Using PW91 in FLEUR, we calculated the effective electron masses of 8 crystals that contain scandium, which the table below summarizes. The calculations start from structures previously relaxed with PBEsol. The mean atomic mass follows from the formula alone and does not depend on the calculations.

| crystal | mean atomic mass (u) | electron mass (mₑ) |
|---|---|---|
| ScAl2InO6 (R3) | 30.97 | 0.43 |
| ScInN2 (R3m) | 46.95 | 0.21 |
| Y3Sc2InN6 (P2/m) | 46.29 | 0.26 |
| Sc2AlInN4 (P2/m) | 35.97 | 0.52 |
| Sc4InN5 (R-3m) | 36.47 | 0.38 |
| LuScAl2O6 (Fm-3m) | 36.99 | 0.66 |
| ScGa2InO6 (R3) | 39.52 | 0.30 |
| Sc3In2N5 (I4/mmm) | 43.45 | 0.26 |

The mean atomic mass mostly decreases as the effective electron mass increases. Compared with ScAl2InO6, LuScAl2O6 has a larger effective electron mass (0.66 mₑ against 0.43 mₑ) but a higher mean atomic mass (36.99 u against 30.97 u), contrary to the trend.